Table of band gap, formation energy and volume per atom for crystals that contain oxygen

The table lists the band gap, formation energy and volume per atom of 6 crystals that contain oxygen, all calculated with PBEsol in Quantum ESPRESSO.

```
crystal            band gap (eV)  formation energy (eV/atom)  volume per atom (Å³)
W2S5O (I4/mmm)              0.00                       -0.35                 22.66
ReWMoO9 (P2/m)              0.00                       -1.95                 14.73
Mg2ZrTiO6 (Fm-3m)           1.17                       -2.59                 12.20
CdSiO3 (Cm)                 0.84                       -1.93                 11.03
Sr2H3NO6 (P-62m)            2.83                       -1.68                 10.98
Si3GeO8 (P2)                4.28                       -2.48                  8.04
```

Of all entries, W2S5O shows the largest volume per atom (22.66 Å³), while Si3GeO8 shows the smallest volume per atom (8.04 Å³). Where the volume per atom is larger, the band gap tends to be smaller. Compare Mg2ZrTiO6 and CdSiO3. The volume per atom of Mg2ZrTiO6 is larger, 12.20 Å³ against 11.03 Å³, but its band gap is larger: 1.17 eV against 0.84 eV. We expect the band gaps from PBEsol to come out smaller than measured band gaps.